Crystals of four elements: band gap, effective hole mass and effective electron mass

We calculate the band gap, effective hole mass and effective electron mass of 17 crystals of four elements with r2SCAN+D3(BJ) in GPAW 26.7.0, and the following table reports the results. All structures enter these calculations after a prior relaxation with r2SCAN.

| crystal | band gap (eV) | hole mass (mₑ) | electron mass (mₑ) |
|---|---|---|---|
| CsCaIBr2 (P4/mmm) | 4.795 | 1.205 | 0.66 |
| CaHClO (P6_3mc) | 6.120 | 1.474 | 0.42 |
| LiAgGeS3 (P2_1) | 2.051 | 1.627 | 0.38 |
| Rb2AgSbCl6 (Fm-3m) | 1.563 | 0.384 | 0.36 |
| Zn2Al3InO8 (R-3m) | 3.459 | 1.771 | 0.33 |
| NaAgGeS3 (P2_1) | 1.845 | 1.261 | 0.32 |
| Ga3InCd2S8 (C2) | 1.516 | 0.622 | 0.24 |
| GaInCdS4 (Ama2) | 1.668 | 0.720 | 0.23 |
| MgCdSi2As4 (I-4) | 1.581 | 0.250 | 0.23 |
| GaIn3Cd2S8 (C2) | 1.377 | 0.561 | 0.22 |
| CsPbIBr2 (P4/mmm) | 1.727 | 0.163 | 0.18 |
| CsCdIBr2 (P4/mmm) | 0.869 | 0.717 | 0.16 |
| AlGaIn2P4 (Cm) | 1.668 | 0.241 | 0.15 |
| Al3GaSbAs3 (Amm2) | 0.526 | 0.221 | 0.09 |
| CsGeIBr2 (P4/mmm) | 0.552 | 0.059 | 0.09 |
| ZnCd4HgTe6 (Pm) | 0.880 | 0.178 | 0.07 |
| AlGaIn2Sb4 (Cm) | 0.380 | 0.071 | 0.03 |

CsCaIBr2 shows the largest effective electron mass in the table (0.66 mₑ), while AlGaIn2Sb4 shows the smallest (0.03 mₑ). Crystals with a larger effective electron mass mostly have a larger band gap as well. One exception concerns Rb2AgSbCl6 and CsPbIBr2: Rb2AgSbCl6 has the larger effective electron mass, 0.36 mₑ compared with 0.18 mₑ, but its band gap, 1.563 eV, is smaller than the 1.727 eV of CsPbIBr2.

Not every crystal in this set is known to be makeable, since calculations of this kind do not decide the question. Some exist only on paper.